The table holds calculated band gaps of 6 crystals of space group P6_3mc. Method: PBE. Program: FLEUR. These calculations start from structures relaxed with another method, r2SCAN. The mean atomic mass follows directly from the formula. It was not calculated. With PBE, calculated band gaps are usually too small compared with measurement.

| crystal | mean atomic mass (u) | band gap (eV) |
|---|---|---|
| MgCd2S3 | 58 | 1.65 |
| ZnS | 49 | 2.19 |
| YAuGe | 120 | 0.00 |
| ScAuGe | 105 | 0.00 |
| ScCdGe | 77 | 0.00 |
| LiZnSb | 65 | 0.45 |

3 crystals contain germanium. Their mean band gap is 0.00 eV. For the others it is 1.43 eV. Sorted by band gap, the crystals show a mostly falling mean atomic mass. A crystal with a larger band gap usually has a lower mean atomic mass.